Each of the 13 sulfur vacancies in crystals that contain sulfur in the table was calculated with PBE+D3(BJ) using GPAW 26.7.0, and the columns give their maximum shift of a host atom, outward shift of the neighbours, defect formation energy and gap between filled and empty levels.

```
crystal    crystal structure                                                                                 defect  max. shift of a host atom (Å)  mean outward shift of neighbours (Å)  defect formation energy (eV)  gap between filled and empty levels (eV)
HfTiSn2S8               P3m1                                              S vacancy (site 4 of 8), cell of 35 atoms                            0.7                                 0.003                          1.80                                      0.34
ZrHfSn2S8               P3m1                                              S vacancy (site 2 of 8), cell of 35 atoms                            0.7                                 0.035                          1.78                                      0.64
Ga2SeS                   R3m                                                            S vacancy, cell of 51 atoms                            0.3                                -0.259                          3.22                                      0.73
TiSnSeS3                P3m1                                              S vacancy (site 1 of 3), cell of 23 atoms                            0.3                                 0.285                          2.49                                      0.00
In2SeS                 P-3m1                                                            S vacancy, cell of 31 atoms                            0.3                                -0.252                          2.56                                      0.52
Ga4SeS3                 P3m1    S vacancy (site 2 of 3), −2.4% biaxial strain in the (0001) plane, cell of 31 atoms                            0.2                                -0.201                          2.89                                      0.62
GaS                 P6_3/mmc                    S vacancy, +1% biaxial strain in the (0001) plane, cell of 31 atoms                            0.2                                -0.182                          1.72                                      0.50
W3MoS8                 P-6m2                                              S vacancy (site 2 of 4), cell of 47 atoms                            0.1                                -0.046                          3.49                                      0.40
WMoS4                  P-6m2  S vacancy (next to 3 Mo), +2.25% biaxial strain in the (0001) plane, cell of 23 atoms                            0.0                                -0.016                          3.57                                      0.00
Mo2SeS3                 P3m1                                              S vacancy (site 3 of 3), cell of 23 atoms                            0.0                                -0.024                          3.44                                      0.03
WMoSeS3                 P3m1                                              S vacancy (site 2 of 3), cell of 23 atoms                            0.0                                -0.029                          3.42                                      0.19
WMo3Se2S6               P3m1                                              S vacancy (site 3 of 6), cell of 35 atoms                            0.0                                -0.033                          3.56                                      0.03
W4TeS7                  P3m1                                              S vacancy (site 3 of 7), cell of 35 atoms                            0.0                                -0.028                          3.61                                      0.03
```

As a rule, though not always, a crystal with a higher defect formation energy has a smaller maximum shift of a host atom. The trend does not hold for the S vacancy in Ga2SeS and the S vacancy in GaS. With 3.22 eV, the S vacancy in Ga2SeS has the higher defect formation energy (against 1.72 eV for the S vacancy in GaS), but its maximum shift of a host atom is larger: 0.3 Å against 0.2 Å. We treat the defects as neutral and give their energies for the exchange of atoms with the pure elements.